Here are 14 crystals of space group R3 with their formation energy, mean nearest-neighbour distance and band gap, calculated with r2SCAN using VASP.

| crystal | formation energy (eV/atom) | mean nearest-neighbour distance (Å) | band gap (eV) |
|---|---|---|---|
| InAu4Bi | −0.04 | 2.876 | 0.0 |
| Pd4Se5S3 | −0.27 | 2.352 | 0.0 |
| Ag3SBr | −0.28 | 2.583 | 1.0 |
| Ni4Sb3S5 | −0.32 | 2.317 | 0.0 |
| Ni6IrRuSi6Ge2 | −0.39 | 2.384 | 0.0 |
| Li7SbO6 | −2.07 | 1.911 | 4.6 |
| TiAlBi2O6 | −2.24 | 1.993 | 0.0 |
| Li7TaO6 | −2.43 | 1.911 | 5.0 |
| NaNb2AgO6 | −2.46 | 1.995 | 2.4 |
| ScGa3O6 | −2.51 | 1.948 | 4.1 |
| Mg2SiSnO6 | −2.64 | 1.878 | 4.4 |
| KNaNb2O6 | −2.80 | 2.041 | 2.8 |
| MgTi2ZnO6 | −2.99 | 1.907 | 3.7 |
| LaLuYScO6 | −3.77 | 2.176 | 4.4 |

Crystals with a larger mean nearest-neighbour distance mostly have a smaller band gap, though not in every case. Compare Ag3SBr with Ni4Sb3S5. The mean nearest-neighbour distance of Ag3SBr is larger (2.583 Å against 2.317 Å), and still its band gap of 1.0 eV is larger than that of Ni4Sb3S5, which is 0.0 eV. On average, the band gap is 3.5 eV for the 9 crystals that contain oxygen and 0.2 eV for the others.